**Computed densities: crystals of three elements**

For this exercise we took 15 crystals of three elements and calculated their densities with MACE-MPA-0, using MACE. The results are in the table. We did not calculate the mean atomic mass. It came straight from the formula of each crystal.

<table>
<tr><th>crystal</th><th>structure</th><th>mean atomic mass (u)</th><th>density (g/cm³)</th></tr>
<tr><td>WMoN</td><td>I-4m2</td><td>98</td><td>13.34</td></tr>
<tr><td>ZrTaN</td><td>P31m</td><td>95</td><td>10.77</td></tr>
<tr><td>WSiC2</td><td>I-42d</td><td>59</td><td>8.38</td></tr>
<tr><td>ZrNbC2</td><td>P4/mmm</td><td>52</td><td>7.07</td></tr>
<tr><td>Ti2Nb3N5</td><td>P-6m2</td><td>44</td><td>7.03</td></tr>
<tr><td>Zr2SiC</td><td>Pmc2_1</td><td>56</td><td>6.29</td></tr>
<tr><td>WTeO6</td><td>Pmma</td><td>51</td><td>5.94</td></tr>
<tr><td>MgCd5O6</td><td>P3m1</td><td>57</td><td>5.80</td></tr>
<tr><td>MnCr3Si4</td><td>R3</td><td>40</td><td>5.41</td></tr>
<tr><td>LiIrF6</td><td>R-3</td><td>39</td><td>4.51</td></tr>
<tr><td>ScMn4Al8</td><td>I4/mmm</td><td>37</td><td>4.20</td></tr>
<tr><td>MnCdS2</td><td>P3m1</td><td>58</td><td>3.93</td></tr>
<tr><td>MgTiO3</td><td>R-3c</td><td>24</td><td>3.78</td></tr>
<tr><td>ScB4N5</td><td>R3m</td><td>16</td><td>3.54</td></tr>
<tr><td>Si7Ge2C</td><td>Cm</td><td>35</td><td>3.15</td></tr>
</table>

Next we compared the density with the mean atomic mass. Crystals with a higher density mostly had a higher mean atomic mass as well, though not in every case. Not all crystals followed this. Compared with MnCdS2, Ti2Nb3N5 had a higher density, 7.03 g/cm³ against 3.93 g/cm³, and still a lower mean atomic mass, 44 u against 58 u. Although the atoms of MnCdS2 were heavier, it was the less dense of the two. The reason was that they took up more room: 24.448 Å³ per atom against 10.494 Å³ for Ti2Nb3N5. Density is the mean atomic mass divided by the volume per atom, so the larger volume more than made up for the extra mass. We split the table into two groups. The 3 crystals that contain tungsten had a mean density of 9.22 g/cm³, and the rest had a mean of 5.46 g/cm³.